## Crystals that contain aluminium: minimum direct gap, effective electron mass and effective hole mass

The data set covers 7 crystals that contain aluminium. Their minimum direct gap, effective electron mass and effective hole mass are computed values, from rSCAN calculations run in Quantum ESPRESSO. All structures were relaxed with r2SCAN in an earlier step, and were not relaxed again for these calculations.

| crystal | structure | minimum direct gap (eV) | electron mass (mₑ) | hole mass (mₑ) |
|---|---|---|---|---|
| YAl3N4 | Pm-3m | 2.1 | 0.3 | 0.424 |
| ScAl3N4 | Pm-3m | 2.6 | 0.4 | 0.431 |
| YScAl2N4 | Cm | 2.2 | 0.4 | 0.534 |
| Al5BN6 | P3m1 | 4.5 | 0.3 | 0.780 |
| AlBN2 | P3m1 | 4.8 | 0.9 | 0.846 |
| CaHfAl2O6 | R32 | 4.3 | 0.9 | 0.961 |
| La2ScAlO6 | I4/m | 3.9 | 0.6 | 1.001 |

The values of effective hole mass span from 0.424 mₑ (YAl3N4) up to 1.001 mₑ (La2ScAlO6). On the whole, effective electron mass and effective hole mass rise together: where the effective electron mass is larger, the effective hole mass tends to be larger as well. One counter-example is ScAl3N4, whose effective electron mass of 0.4 mₑ is larger than the 0.3 mₑ of Al5BN6. Even so, its effective hole mass is smaller, at 0.431 mₑ compared with 0.780 mₑ.